# Crystals of space group P6/mmm and their calculated density of states near the Fermi level and volume per atom

The following table reports calculated values of the density of states near the Fermi level and volume per atom for 15 crystals of space group P6/mmm, obtained at the r2SCAN level in GPAW 26.7.0. Unlike the other entries, the mean atomic mass is taken from the formula rather than from the calculations.

```
crystal   DOS within 0.2 eV of the Fermi level (states/eV per atom)  mean atomic mass (u)  volume per atom (Å³)
MnB2                                                          0.419                  25.5                   7.9
NbC2                                                          0.434                  39.0                   9.0
YB2                                                           0.285                  36.8                  12.1
LuNi5                                                         0.736                  78.1                  12.9
HfBe2                                                         0.492                  65.5                  13.1
NaPt3B                                                        0.283                 123.8                  14.8
Li2Zn                                                         0.349                  26.4                  15.2
SrCu5                                                         0.453                  67.6                  15.8
LaCu3Pt2                                                      0.270                 120.0                  17.0
NaAlPt3                                                       0.313                 127.0                  17.2
Zn2Cd                                                         0.267                  81.1                  17.4
LaGa2Pt3                                                      0.333                 143.9                  18.4
TlAs2                                                         0.431                 118.1                  23.0
LaHg2                                                         0.745                 180.0                  26.8
TlSb2                                                         0.484                 149.3                  28.8
```

At one end of the range of volumes per atom stands TlSb2 with 28.8 Å³, at the other MnB2 with 7.9 Å³. The data suggest that the mean atomic mass is generally higher in crystals whose volume per atom is larger. One pair that goes against it is Li2Zn and LuNi5. Although Li2Zn has the larger volume per atom, 15.2 Å³ compared with 12.9 Å³, its mean atomic mass of 26.4 u is lower than the 78.1 u of LuNi5. A further exception is found in Zn2Cd and NaPt3B: Zn2Cd has the larger volume per atom (17.4 Å³ against 14.8 Å³), yet its mean atomic mass of 81.1 u is lower than the 123.8 u of NaPt3B. For the 3 crystals that contain boron, the mean volume per atom comes to 11.6 Å³, and for the remaining crystals to 17.9 Å³.